The table lists Young's modulus, bulk modulus, Debye temperature and density for 11 crystals that contain silver, calculated with PET-MAD-S 1.6 in UPET.

<table>
<tr><th>crystal</th><th>structure</th><th>Young's modulus (GPa)</th><th>bulk modulus (GPa)</th><th>elastic Debye temperature (K)</th><th>density (g/cm³)</th></tr>
<tr><td>Ba2Ag2BiSb</td><td>P-6m2</td><td>65</td><td>38.0</td><td>202.0</td><td>7.0</td></tr>
<tr><td>Ag3SCl</td><td>R3</td><td>22</td><td>41.1</td><td>139.6</td><td>5.9</td></tr>
<tr><td>ScAg3Bi2Se6</td><td>P-3m1</td><td>53</td><td>60.8</td><td>190.2</td><td>7.3</td></tr>
<tr><td>AlCd2AgS4</td><td>Pmn2_1</td><td>49</td><td>61.9</td><td>237.2</td><td>4.4</td></tr>
<tr><td>Mg2AlAgS4</td><td>Aem2</td><td>53</td><td>62.2</td><td>309.0</td><td>2.9</td></tr>
<tr><td>InAg7</td><td>Fm-3m</td><td>69</td><td>77.8</td><td>202.9</td><td>10.1</td></tr>
<tr><td>InAg5</td><td>R32</td><td>73</td><td>78.1</td><td>209.5</td><td>10.0</td></tr>
<tr><td>InAg9AuBi</td><td>Amm2</td><td>56</td><td>80.9</td><td>171.1</td><td>11.0</td></tr>
<tr><td>Li3AgB4C4</td><td>P2/m</td><td>170</td><td>149.2</td><td>692.8</td><td>3.6</td></tr>
<tr><td>Cu2AgPt</td><td>I4/mmm</td><td>126</td><td>153.4</td><td>265.0</td><td>12.8</td></tr>
<tr><td>AgIr2W</td><td>P4/mmm</td><td>229</td><td>194.2</td><td>293.2</td><td>18.2</td></tr>
</table>

For the Young's modulus, the two ends of the table are Ag3SCl at 22 GPa and AgIr2W at 229 GPa. Crystals with a higher bulk modulus mostly have a higher Young's modulus as well. Compare AlCd2AgS4 with Ba2Ag2BiSb. With 61.9 GPa, AlCd2AgS4 has a higher bulk modulus than Ba2Ag2BiSb (38.0 GPa), and still its Young's modulus of 49 GPa is lower than that of Ba2Ag2BiSb, which is 65 GPa.